Here we give the Debye temperature and lattice parameter a for 7 crystals of space group P31m. These are calculated values, obtained with r2SCAN+D3(BJ) in the unnamed plane-wave code.

| crystal | elastic Debye temperature (K) | a (Å) |
|---|---|---|
| Zn3Hg3Te2Se3S | 188 | 7.29 |
| Zn3Hg3TeSe3S2 | 197 | 7.12 |
| In6Sb2As3P | 228 | 7.56 |
| Al3In3SbAs3P2 | 314 | 7.16 |
| Al3Ga2InAs6 | 348 | 6.98 |
| Al3Ga2InP6 | 454 | 6.74 |
| Al3Ga2InN6 | 679 | 5.53 |

Where the lattice parameter a is larger, the Debye temperature is usually lower. The rule does not hold for every pair. Although In6Sb2As3P has the larger lattice parameter a (7.56 Å, compared with 7.29 Å for Zn3Hg3Te2Se3S), its Debye temperature of 228 K is higher than the 188 K of Zn3Hg3Te2Se3S. The 3 crystals that contain gallium have a mean Debye temperature of 494 K, compared with 232 K for the rest.